A table of mean nearest-neighbour distance, minimum optical phonon frequency, density of states near the Fermi level and maximum zone-centre phonon frequency without LO shift for crystals with the half-Heusler structure

The table lists the mean nearest-neighbour distance, minimum optical phonon frequency, density of states near the Fermi level and maximum zone-centre phonon frequency without LO shift of 14 crystals with the half-Heusler structure. All values were calculated with PBEsol in GPAW 26.7.0.

| crystal | mean nearest-neighbour distance (Å) | min. optical phonon at Γ (cm⁻¹) | DOS within 0.2 eV of the Fermi level (states/eV per atom) | max. phonon at Γ, no LO shift (cm⁻¹) |
|---|---|---|---|---|
| LiMgSn | 2.75 | 155.7 | 0.426 | 389.97 |
| FeSiAs | 2.38 | 229.9 | 0.718 | 287.04 |
| TiCuPt | 2.49 | 133.0 | 1.317 | 239.06 |
| NiSiAs | 2.44 | 186.7 | 0.584 | 233.48 |
| InCuPt | 2.56 | 116.7 | 0.403 | 218.02 |
| CaAuAs | 2.81 | 99.2 | 0.057 | 209.07 |
| LuAlAu | 2.79 | 131.5 | 1.204 | 207.70 |
| ZrRuSb | 2.71 | 162.5 | 1.373 | 187.79 |
| MgInGe | 2.85 | 127.3 | 0.602 | 179.85 |
| ZnCuAs | 2.52 | 106.8 | 0.117 | 167.40 |
| MnAuSb | 2.75 | 130.1 | 0.473 | 150.30 |
| ZnInGe | 2.77 | 92.9 | 0.511 | 140.48 |
| ZnInAs | 2.82 | 92.1 | 0.321 | 135.44 |
| CdAuSb | 2.84 | 101.0 | 0.284 | 113.97 |

The mean nearest-neighbour distance ranges from 2.38 Å for FeSiAs to 2.85 Å for MgInGe. Crystals with a higher minimum optical phonon frequency tend to have a smaller mean nearest-neighbour distance. An exception is MgInGe. Its minimum optical phonon frequency of 127.3 cm⁻¹ is higher than the 92.9 cm⁻¹ of ZnInGe. Its mean nearest-neighbour distance of 2.85 Å is larger than the 2.77 Å of ZnInGe. Another exception involves LuAlAu and ZnCuAs. LuAlAu has the higher minimum optical phonon frequency, with 131.5 cm⁻¹ compared with 106.8 cm⁻¹ for ZnCuAs. Even so, its mean nearest-neighbour distance of 2.79 Å is larger than the 2.52 Å of ZnCuAs.